What follows is a table of bulk modulus, Young's modulus and volume per atom for 6 crystals of space group P2/m, computed with PET-OMAD-S in UPET 0.3.1.

\begin{tabular}{lrrr}
\hline
crystal & bulk modulus (GPa) & Young's modulus (GPa) & volume per atom (Å³) \\
\hline
CsKPtC2 & 39.33 & 42.5 & 26.0 \\
Cu3AuSb4 & 89.85 & 72.6 & 19.9 \\
Nb7V & 148.73 & 63.0 & 17.0 \\
TaMo5 & 246.48 & 232.8 & 15.7 \\
Ti2NbWO8 & 231.34 & 241.7 & 10.9 \\
Sc2AlGaN4 & 224.99 & 316.0 & 10.0 \\
\hline
\end{tabular}

CsKPtC2 has the largest volume per atom in the table, at 26.0 Å³. The smallest volume per atom belongs to Sc2AlGaN4, at 10.0 Å³. As a rough guide, the crystals whose Young's modulus is higher are mostly the ones whose volume per atom is smaller. The tendency does not hold for Cu3AuSb4 and Nb7V. Although Cu3AuSb4 has a higher Young's modulus (72.6 GPa against 63.0 GPa), its volume per atom (19.9 Å³) is larger than that of Nb7V (17.0 Å³).